The formation energy and effective hole mass of crystals of space group Imma

This table gives the formation energy and effective hole mass for 15 crystals of space group Imma. The values come from calculations with PBE, done in VASP. These results say nothing about whether each crystal can be made. Some have so far only been described on paper.

| crystal | formation energy (eV/atom) | hole mass (mₑ) |
|---|---|---|
| BaSrCl2F2 | -3.270 | 1.495 |
| MgAlInS4 | -0.978 | 0.830 |
| GeSnBi2O7 | -1.452 | 1.836 |
| Na2BiSbSe4 | -0.685 | 0.918 |
| MgZnSiO4 | -2.345 | 1.163 |
| Ge2SnN4 | 0.202 | 0.726 |
| HfSnS4 | -0.910 | 0.464 |
| MgAlInO4 | -2.371 | 1.466 |
| Y2NbBiO7 | -2.782 | 2.475 |
| CaZrO3 | -3.305 | 1.006 |
| Y2TaBiO7 | -2.839 | 2.547 |
| Hf2SnN4 | -0.952 | 0.570 |
| AlGaH6 | 0.128 | 0.545 |
| Si5C2 | 0.311 | 0.346 |
| Zr2SnN4 | -0.870 | 0.559 |

- At the top of the range in effective hole mass stands Y2TaBiO7, with 2.547 mₑ. At the bottom stands Si5C2, with 0.346 mₑ.
- In most cases, a higher formation energy goes with a smaller effective hole mass.
- Compare GeSnBi2O7 with CaZrO3. The formation energy is higher for GeSnBi2O7 (-1.452 eV/atom) than for CaZrO3 (-3.305 eV/atom). Still, the effective hole mass of GeSnBi2O7 is larger, at 1.836 mₑ against 1.006 mₑ.
- Likewise, Ge2SnN4 has a higher formation energy than HfSnS4 (0.202 eV/atom and -0.910 eV/atom). Its effective hole mass does not follow. It is larger, with 0.726 mₑ for Ge2SnN4 and 0.464 mₑ for HfSnS4.
- If only the 4 crystals that contain bismuth are counted, the mean effective hole mass is 1.944 mₑ. The other crystals give a mean of 0.834 mₑ.